Calculated values of band gaps on the k-point mesh for 20 crystals of space group P4_2/mnm that contain oxygen follow. Method: PBE+U. Program: VASP 6.6.1. Zero stands for any gap under 0.1 eV. Unlike the other columns, the mean atomic mass comes from the formula alone.

```
crystal      gap on the k-point mesh (eV)  mean atomic mass (u)
Na2LiCrO3                            1.61                 21.84
Na2LiCoO3                            1.61                 22.84
V2SO6                                0.00                 25.55
Ni2SO6                               0.00                 27.27
K2NaVO3                              1.93                 28.59
Mn2SeO6                              0.47                 31.65
Rb2Na4Fe2O5                          1.94                 34.97
Cr2SbO6                              0.00                 35.75
Mn2TeO6                              0.49                 37.05
Rb2K4Ni2O5                           1.98                 40.36
Rb2Mn6O7                             0.71                 40.84
MnCu3O3                              0.00                 41.94
Cr2ReO6                              0.22                 42.91
Cs2K4Co2O5                           1.77                 47.70
NaFeAg2O3                            0.69                 48.94
NaCoAg2O3                            0.60                 49.38
Ta2VO6                               0.99                 56.54
MnAg3O3                              0.00                 60.94
NiAg3O3                              0.00                 61.47
Cs4K2Fe2O5                           1.71                 61.66
```

The mean atomic mass and the band gap on the k-point mesh show no clear relation in this table.